Computed maximum gap near the Fermi level and defect formation energy for point defects in crystals that contain gallium

The table below lists 15 point defects in crystals that contain gallium with their maximum gap near the Fermi level and defect formation energy, all calculated with r2SCAN in VASP.

```
crystal	crystal structure	defect	max. gap near the Fermi level (eV)	defect formation energy (eV)
Ga3In4AsP6	Cm	P vacancy (site 2 of 6), cell of 27 atoms	0.44	3.2
GaIn2P3	Imm2	Ga-on-P antisite (next to 2 Ga and 2 In), cell of 30 atoms	0.92	2.5
GaIn5Sb2P4	C222	Sb-on-P antisite, cell of 24 atoms	0.38	0.5
Al3GaAs2P2	Pm	P-on-Al antisite (site 3 of 3), cell of 32 atoms	0.72	3.5
GaCuTe2	I-42d	Cu vacancy, cell of 31 atoms	0.90	0.4
Al5Ga3AsP7	R3m	Ga vacancy (site 2 of 3), cell of 47 atoms	1.27	5.1
SrGa2Se4	Cccm	Ga vacancy, cell of 27 atoms	1.54	4.2
Al3GaO6	Cm	O vacancy (site 5 of 6), cell of 39 atoms	3.09	7.2
MgGa2O4	Imma	Ga vacancy (4-fold site), cell of 27 atoms	2.04	10.3
ZnGaAgSe3	Cm	Ga-on-Ag antisite, cell of 36 atoms	0.91	0.9
Sc5GaN6	Amm2	N vacancy (site 5 of 6), cell of 23 atoms	1.06	3.1
MgScGaO4	Imma	Mg vacancy, cell of 27 atoms	2.84	9.5
GaBAs2	R3m	As-on-Ga antisite, cell of 28 atoms	0.37	2.4
GaN	zinc blende	Ga vacancy, cell of 31 atoms	1.15	6.0
Al5GaAs3P2N	Cm	Ga interstitial, cell of 37 atoms	0.36	1.6
```

Of all entries, the O vacancy in Al3GaO6 has the largest maximum gap near the Fermi level (3.09 eV), while the maximum gap near the Fermi level of the Ga interstitial in Al5GaAs3P2N is smallest (0.36 eV). There is a tendency for the maximum gap near the Fermi level to be larger where the defect formation energy is higher. An exception to this is the As-on-Ga antisite in GaBAs2 compared with the Cu vacancy in GaCuTe2. Its defect formation energy is higher (2.4 eV against 0.4 eV), and still its maximum gap near the Fermi level (0.37 eV) is smaller than that of the Cu vacancy in GaCuTe2 (0.90 eV). The 3 crystals that contain oxygen have a mean maximum gap near the Fermi level of 2.66 eV, against 0.83 eV for the rest. Defects are taken as neutral, and atoms removed or added are exchanged with the pure elements.